Defect formation energy and maximum shift of a host atom for phosphorus interstitials

Calculations with PBEsol in VASP supplied the defect formation energy and maximum shift of a host atom shown here for 8 phosphorus interstitials.

| crystal | crystal structure | defect | defect formation energy (eV) | max. shift of a host atom (Å) |
|---|---|---|---|---|
| NbP | WC type | P interstitial, cell of 37 atoms | 4.7 | 0.28 |
| Al3AsP2 | P3m1 | P interstitial, −1.2% biaxial strain in the (0001) plane, cell of 25 atoms | 3.2 | 0.76 |
| Al5GaP6 | Pm | P interstitial, cell of 25 atoms | 3.3 | 0.84 |
| Al3InP4 | P-43m | P interstitial, cell of 33 atoms | 3.2 | 1.04 |
| Al2AsP | R3m | P interstitial, −1% biaxial strain in the (0001) plane, cell of 29 atoms | 3.0 | 1.10 |
| Al2GaIn2P5 | I-4m2 | P interstitial, cell of 31 atoms | 2.8 | 1.16 |
| GaIn5As2P4 | Cm | P interstitial, cell of 25 atoms | 2.6 | 1.28 |
| Al2Ga2Sb3P | Amm2 | P interstitial, cell of 33 atoms | 1.5 | 1.52 |

Across the table, maximum shift of a host atom mostly falls as defect formation energy increases, so a higher defect formation energy tends to mean a smaller maximum shift of a host atom. Consider the P interstitial in Al5GaP6 and the P interstitial in Al3AsP2. Although the defect formation energy of the P interstitial in Al5GaP6 is higher (3.3 eV against 3.2 eV), its maximum shift of a host atom is larger: 0.84 Å against 0.76 Å. The 4 crystals that contain gallium have a mean defect formation energy of 2.5 eV, the others one of 3.5 eV.

Energies refer to neutral defects and to atoms exchanged with the pure elements.